For 20 crystals that contain oxygen, I calculated the formation energy and band gap with r2SCAN in GPAW. The results are in the table below. I should add that the mean atomic mass comes from the formula, not from the calculations.

| crystal | structure | formation energy (eV/atom) | band gap (eV) | mean atomic mass (u) |
|---|---|---|---|---|
| Sc2SiGeO7 | Cm | -3.0703 | 5.00 | 27.51 |
| YScAl2O6 | P-3m1 | -3.5160 | 4.72 | 28.38 |
| SrHfO3 | Cmcm | -3.6407 | 4.58 | 62.82 |
| BaWMoPbO8 | I-4 | -2.4264 | 3.91 | 62.69 |
| ZrHf2TiO8 | I-42m | -3.6347 | 3.82 | 52.01 |
| BaCaZr2O6 | Fm-3m | -3.4980 | 3.80 | 45.59 |
| Ba3Zr2HfO9 | P4/mmm | -3.6091 | 3.78 | 61.13 |
| CaTiO3 | I4/mcm | -3.4079 | 2.74 | 27.19 |
| BaNaHfBiO6 | P4_2/mmc | -2.4151 | 2.04 | 64.38 |
| CsCuO | I4/mmm | -1.0490 | 1.34 | 70.82 |
| ScTi2CuO6 | I-42m | -2.7699 | 0.92 | 30.02 |
| LuNbPb2O6 | P4/mmm | -2.3783 | 0.90 | 77.83 |
| NbVMo2O8 | P2/m | -2.3168 | 0.00 | 38.65 |
| TaNb2WO8 | Cmm2 | -2.5934 | 0.00 | 56.55 |
| KSrNbBiO6 | F-43m | -2.3111 | 0.00 | 52.46 |
| Na2TiCrO6 | P4/mmm | -2.1408 | 0.00 | 24.18 |
| Sr2CuO4 | I4/mmm | -1.9867 | 0.00 | 43.25 |
| HfTi2WO8 | C2/m | -3.0335 | 0.00 | 48.84 |
| Ag3SbO4 | P-43n | -0.6496 | 0.00 | 63.67 |
| HfTi2MoO8 | Pmmm | -3.0301 | 0.00 | 41.51 |

The formation energy and the band gap tend to move in opposite directions: crystals with a higher formation energy mostly show a smaller band gap. An exception can be seen in CsCuO, whose formation energy (-1.0490 eV/atom) is higher than that of TaNb2WO8 (-2.5934 eV/atom), while its band gap (1.34 eV) is larger than that of TaNb2WO8 (0.00 eV). Likewise, BaNaHfBiO6 has a higher formation energy than HfTi2WO8, at -2.4151 eV/atom against -3.0335 eV/atom, but a larger band gap, at 2.04 eV against 0.00 eV. Although the formation energy of Sc2SiGeO7 and that of HfTi2MoO8 are almost equal, at -3.0703 eV/atom and -3.0301 eV/atom, their band gap differs clearly: 5.00 eV against 0.00 eV.